Crystals with the rock-salt structure: bulk modulus and lattice parameter a

The values of bulk modulus and lattice parameter a in this table are calculated, not measured. They come from HSE06 runs in the unnamed plane-wave code for 11 crystals with the rock-salt structure.

| crystal | bulk modulus (GPa) | a (Å) |
|---|---|---|
| GaTe | 54.3 | 5.85 |
| InSe | 56.8 | 5.86 |
| GaSb | 63.4 | 5.74 |
| GaSe | 66.5 | 5.47 |
| AlSe | 73.1 | 5.42 |
| GaAs | 83.7 | 5.33 |
| GaP | 101.6 | 5.11 |
| TaGe | 168.6 | 5.22 |
| ZrC | 238.3 | 4.69 |
| GaN | 250.6 | 4.21 |
| TaB | 270.5 | 4.58 |

The lattice parameter a ranges from 4.21 Å for GaN to 5.86 Å for InSe. The bulk modulus tends to fall as the lattice parameter a rises. Some crystals do not follow this. Compare InSe with GaTe. The lattice parameter a of InSe is larger, at 5.86 Å versus 5.85 Å. Its bulk modulus, at 56.8 GPa versus 54.3 GPa, is higher all the same. In the series AlSe 5.42 Å, GaSe 5.47 Å, InSe 5.86 Å, one element moves down its group of the periodic table. The lattice parameter a rises at each step. The 3 crystals that contain selenium have a mean lattice parameter a of 5.58 Å. The others have a mean of 5.09 Å.